## Table of maximum atomic spin moment and work function for films with (110) faces

Here are 11 films with (110) faces with their maximum atomic spin moment and work function, calculated with WC using SIESTA.

| crystal | crystal structure | film | max. spin moment of an atom (μB) | work function (eV) |
|---|---|---|---|---|
| NiCu(110) | P4/mmm | 3.5 Å | 0.536 | 4.89 |
| Fe2Ni3Ru(110) | – | 10 Å, Ru at the surface | 2.573 | 4.78 |
| MnFe2Ni3(110) | – | 10 Å, Mn at the surface | 3.848 | 4.13 |
| Cd3Ni2O5(110) | – | 9 Å, Ni at the surface | 0.803 | 5.13 |
| FePt2Ru(110) | – | 8 Å, Ru at the surface | 2.855 | 5.14 |
| FeCoPt2(110) | – | 8 Å, Co at the surface | 2.980 | 4.90 |
| FePdRh2(110) | – | 8 Å, Fe at the surface | 3.256 | 4.51 |
| FePt(110) | – | 8 Å, Fe at the surface | 3.188 | 4.88 |
| MnNi2(110) | – | 8 Å, Ni at the surface | 4.101 | 4.17 |
| MnFeNi(110) | – | 8 Å, Fe at the surface | 3.933 | 4.19 |
| FeNi(110) | P4/mmm | 7.0 Å | 2.943 | 4.29 |

On the whole, the maximum atomic spin moment falls as the work function rises in this table. FePt2Ru(110) and NiCu(110) go the other way. The work function is 5.14 eV for FePt2Ru(110) and 4.89 eV for NiCu(110), so larger for FePt2Ru(110), but the maximum atomic spin moment of FePt2Ru(110) is larger, 2.855 μB against 0.536 μB. Looking at work function, FePt2Ru(110) comes out highest at 5.14 eV and MnFe2Ni3(110) lowest at 4.13 eV.